This table holds the elastic constant C44, volume per atom, longitudinal speed of sound and density that I calculated for 11 crystals of two elements. The calculations were done with PBEsol+D3(BJ) in SIESTA 5.4.2.

```json
[
  {"crystal": "NaCl", "structure": "rock salt", "C44 (GPa)": 12.3, "volume per atom (Å³)": 20.944, "longitudinal speed of sound (km/s)": 4.8, "density (g/cm³)": 2.32},
  {"crystal": "SiC", "structure": "wurtzite", "C44 (GPa)": 150.0, "volume per atom (Å³)": 10.316, "longitudinal speed of sound (km/s)": 12.1, "density (g/cm³)": 3.23},
  {"crystal": "InP", "structure": "wurtzite", "C44 (GPa)": 26.0, "volume per atom (Å³)": 25.154, "longitudinal speed of sound (km/s)": 4.8, "density (g/cm³)": 4.81},
  {"crystal": "SrO", "structure": "rock salt", "C44 (GPa)": 57.5, "volume per atom (Å³)": 16.490, "longitudinal speed of sound (km/s)": 6.0, "density (g/cm³)": 5.22},
  {"crystal": "ZnTe", "structure": "wurtzite", "C44 (GPa)": 16.2, "volume per atom (Å³)": 27.842, "longitudinal speed of sound (km/s)": 3.7, "density (g/cm³)": 5.75},
  {"crystal": "InSb", "structure": "zinc blende", "C44 (GPa)": 28.0, "volume per atom (Å³)": 34.007, "longitudinal speed of sound (km/s)": 3.6, "density (g/cm³)": 5.78},
  {"crystal": "GeC", "structure": "wurtzite", "C44 (GPa)": 117.0, "volume per atom (Å³)": 11.889, "longitudinal speed of sound (km/s)": 7.9, "density (g/cm³)": 5.91},
  {"crystal": "CdTe", "structure": "wurtzite", "C44 (GPa)": 10.0, "volume per atom (Å³)": 33.226, "longitudinal speed of sound (km/s)": 3.2, "density (g/cm³)": 6.00},
  {"crystal": "GeO2", "structure": "rutile", "C44 (GPa)": 133.1, "volume per atom (Å³)": 9.556, "longitudinal speed of sound (km/s)": 7.0, "density (g/cm³)": 6.06},
  {"crystal": "HgS", "structure": "zinc blende", "C44 (GPa)": 20.5, "volume per atom (Å³)": 25.219, "longitudinal speed of sound (km/s)": 3.3, "density (g/cm³)": 7.66},
  {"crystal": "HgTe", "structure": "wurtzite", "C44 (GPa)": 9.1, "volume per atom (Å³)": 33.779, "longitudinal speed of sound (km/s)": 2.9, "density (g/cm³)": 8.07}
]
```

In most cases a larger volume per atom goes along with a lower longitudinal speed of sound. This does not hold for InSb and CdTe. Although InSb has the larger volume per atom (34.007 Å³ against 33.226 Å³), its longitudinal speed of sound of 3.6 km/s is higher than that of CdTe, 3.2 km/s. Down the group, the longitudinal speed of sound drops from one member to the next: ZnTe 3.7 km/s, CdTe 3.2 km/s, HgTe 2.9 km/s. I separated the 3 crystals that contain tellurium from the rest. Their mean longitudinal speed of sound is 3.3 km/s, that of the rest 6.2 km/s. The highest longitudinal speed of sound in the table belongs to SiC (12.1 km/s), the lowest to HgTe (2.9 km/s).